The table lists volume per atom and band gap for 8 crystals of space group I4/m. All values were calculated with PBE in the unnamed code.

```
crystal    volume per atom (Å³)  band gap (eV)
Ca2ScTaO6                  12.6           3.66
Mg4CdO5                    10.5           2.29
In2Te5                     36.9           1.05
Ga2Te5                     33.5           0.97
MoTeO6                     13.4           0.63
Tl2Te5                     37.7           0.23
Lu2ScTiO6                  11.9           0.00
ScTiBi2O6                  12.8           0.00
```

Down one group: Ga2Te5 0.97 eV, In2Te5 1.05 eV, Tl2Te5 0.23 eV. The band gap does not change in one direction. Sorting by band gap does not put the volume per atom in any clear order. These calculations do not show whether all of these crystals can be made. Some exist only on paper.